Calculations with rSCAN in VASP were carried out for 9 crystals of space group Pm that contain oxygen. The table gives the resulting band gaps. All calculations start from geometries relaxed with PBEsol. The column for mean atomic mass requires no calculation of the kind described above. It is determined by the formula.

| crystal | band gap (eV) | mean atomic mass (u) |
|---|---|---|
| ZrTi3O8 | 3.37 | 30 |
| ZnBe3SO3 | 1.96 | 22 |
| TaNbBi2O8 | 2.35 | 68 |
| ZnBe3TeO3 | 0.00 | 34 |
| Mg2Sc2AlGaO8 | 4.33 | 26 |
| ZrHfSnPb3O9 | 3.21 | 77 |
| ZnHgSeSO8 | 2.37 | 42 |
| HfTiW2O8 | 0.00 | 60 |
| ZrTi2Pb3O9 | 2.38 | 64 |

For these crystals, knowing the mean atomic mass gives little indication of the band gap.